For 6 crystals of space group P3m1 that contain phosphorus, the Young's modulus, elastic constant C33 and lattice parameter a were calculated with r2SCAN+rVV10 in the unnamed plane-wave code. The values are collected in the following table.

```
crystal  Young's modulus (GPa)  C33 (GPa)  a (Å)
AlGaPN                  148.04        280  3.503
GaAlP2                  132.63        196  3.846
Al3As2P                 117.75        163  3.959
GaInP2                  106.68        171  3.987
In2AsP                   79.28        128  4.230
In3As2P                  78.55        118  4.255
```

Of all entries, AlGaPN shows the highest elastic constant C33 and In3As2P the lowest, with values of 280 GPa and 118 GPa. In general, a higher elastic constant C33 goes with a smaller lattice parameter a, although the trend is not strict. The trend does not hold for GaInP2 and Al3As2P. Although the elastic constant C33 of GaInP2 is higher, at 171 GPa compared with 163 GPa, its lattice parameter a is larger: 3.987 Å against 3.959 Å.